## Point defects in crystals that contain copper compared by density of states near the Fermi level, change in volume per atom and distance to the site's neighbours

This table contains calculated values of density of states near the Fermi level, change in volume per atom and distance to the site's neighbours for 11 point defects in crystals that contain copper. All calculations were done in VASP using PBE.

```
crystal      crystal structure                                              defect  DOS within 0.4 eV of the Fermi level (states/eV per atom)  change in volume (%)  mean distance to neighbours (Å)
CaCuP                 P6_3/mmc                                              25% Cd                                                        0.2                   7.2                            2.530
Al3Cu2                    R-3m                                            12.5% Au                                                        0.3                   2.3                            2.766
Al2CuAg                   Pmm2                                            12.5% In                                                        0.3                   2.1                            2.893
Mg6CuSn                   Amm2                                            8.33% In                                                        0.4                   1.8                            3.235
Al2NiCu                 P4/mmm                                            12.5% Pt                                                        0.3                   0.9                            2.611
Cu3Pt               Cu3Au type                          Ga-doped, cell of 32 atoms                                                        0.3                   0.6                            2.659
CuS                   P6_3/mmc                                            5.56% As                                                        0.3                   0.6                            2.373
CuAu2Pd3Sn6              P-3m1                                            16.7% Ga                                                        0.4                   0.2                            2.869
Ni4CuAgSn2                R-3m  6.25% Co, +1.6% biaxial strain in the (0001) plane                                                        0.6                   0.0                            2.810
CuAuSn2                   P3m1                                            11.1% Li                                                        0.4                  -0.6                            2.828
Cu2Pt                     Immm                                            11.1% Ni                                                        0.5                  -1.4                            2.613
```

Crystals with a larger change in volume per atom mostly have a lower density of states near the Fermi level. The trend is broken by Mg6CuSn with 8.33% In and Ga-doped Cu3Pt. With 1.8 %, Mg6CuSn with 8.33% In has a larger change in volume per atom than Ga-doped Cu3Pt with 0.6 %, but the density of states near the Fermi level of Mg6CuSn with 8.33% In (0.4 states/eV per atom) is higher than that of Ga-doped Cu3Pt (0.3 states/eV per atom). Of all crystals in the table, CaCuP with 25% Cd has the largest change in volume per atom, at 7.2 %. Cu2Pt with 11.1% Ni has the smallest, at -1.4 %.